The following table gives calculated values of ionisation energy, surface energy and band gap for 7 films with (11-20) faces. All calculations used r2SCAN and were run in the unnamed plane-wave code.

```
crystal            crystal structure    film  ionisation energy (eV)  surface energy (J/m²)  band gap (eV)
Ga2In2AsN3(11-20)                R3m   5.3 Å                    5.14                  0.999            0.5
AmRbO2F2(11-20)                 R-3m   4.2 Å                    4.11                  0.265            0.9
In4AsP3(11-20)                   R3m  10.5 Å                    5.32                  0.673            1.3
Ga4InP5(11-20)                   R3m   7.8 Å                    5.58                  0.802            1.6
Mg2ZnCdO4(11-20)                P3m1   8.3 Å                    5.70                  1.148            1.9
AlInSbAs(11-20)                 P3m1   4.3 Å                    5.56                  0.469            1.9
Zn3HgS4(11-20)                  P3m1   3.9 Å                    6.26                  0.321            2.7
```

In general, the higher the ionisation energy, the larger the band gap, although the trend is not strict. Compare Ga2In2AsN3(11-20) and AmRbO2F2(11-20): the ionisation energy is 5.14 eV for Ga2In2AsN3(11-20) and 4.11 eV for AmRbO2F2(11-20), so Ga2In2AsN3(11-20) has the higher ionisation energy. Its band gap, however, is smaller: 0.5 eV against 0.9 eV. At one end of the ionisation energy range stands Zn3HgS4(11-20) with 6.26 eV. At the other end stands AmRbO2F2(11-20) with 4.11 eV.